A table of crystals of space group P-4m2 and their band gap and linear thermal expansion coefficient at 300 K

This table covers 14 crystals of space group P-4m2. Its columns show the band gap and linear thermal expansion coefficient at 300 K. Each value is the result of a calculation with PBEsol, done in VASP.

```
crystal     band gap (eV)  linear thermal expansion at 300 K (×10⁻⁶/K)
Mg2TeSe               1.9                                         4.72
AlGa3P4               1.5                                         4.50
MgCd3S4               1.5                                         4.12
ScInN2                1.2                                         3.23
Zn2SO                 0.5                                         6.07
Nb2Fe2SbAs            0.4                                         6.58
TaNbRu2Sb2            0.4                                         5.76
Ti2NiPtGe2            0.3                                         7.54
B2AsN                 0.0                                         5.08
SiGe2Pb               0.0                                         5.68
Ge3C                  0.0                                         5.78
HgCdSe2               0.0                                         2.88
NbSiC2                0.0                                         0.42
Al2PN                 0.0                                         3.69
```

Ti2NiPtGe2 has the largest linear thermal expansion coefficient at 300 K in the table, at 7.54 ×10⁻⁶/K. NbSiC2 has the smallest, at 0.42 ×10⁻⁶/K. Does the band gap follow the linear thermal expansion coefficient at 300 K here? Not in any clear way. Group the crystals by whether they contain germanium. The 3 that do have a mean linear thermal expansion coefficient at 300 K of 6.33 ×10⁻⁶/K. The others have 4.28 ×10⁻⁶/K.

Measured band gaps are usually larger than those from PBEsol.